**Change in volume per atom and distance to the site's neighbours of chlorine-doped crystals that contain tellurium**

Below are the change in volume per atom and distance to the site's neighbours of 8 chlorine-doped crystals that contain tellurium, all computed with MACE-MPA-0+D3(BJ) using MACE.

```
crystal,crystal structure,defect,change in volume (%),mean distance to neighbours (Å)
W3MoTe2Se6,P3m1,"Cl-doped, cell of 48 atoms",0.35,2.49
GeTe2O6,P2_1/c,"Cl-doped, cell of 36 atoms",1.84,2.56
Zn2TeSe,P-4m2,"Cl-doped, cell of 32 atoms",0.39,2.68
CdTe,zinc blende,"Cl-doped, cell of 32 atoms",-1.12,2.81
Cd5HgTe4Se2,P3m1,"Cl-doped, cell of 36 atoms",0.66,2.89
Sb2TeSe,P3m1,"Cl-doped, cell of 36 atoms",-0.21,2.96
Bi2Sb2Te5S,Pm,"Cl-doped, cell of 40 atoms",0.92,3.00
Bi2Te3,R-3m,"Cl-doped, cell of 35 atoms",0.04,3.03
```

The distance to the site's neighbours says little about the change in volume per atom in this set of crystals. The distance to the site's neighbours ranges from 2.49 Å for Cl-doped W3MoTe2Se6 to 3.03 Å for Cl-doped Bi2Te3.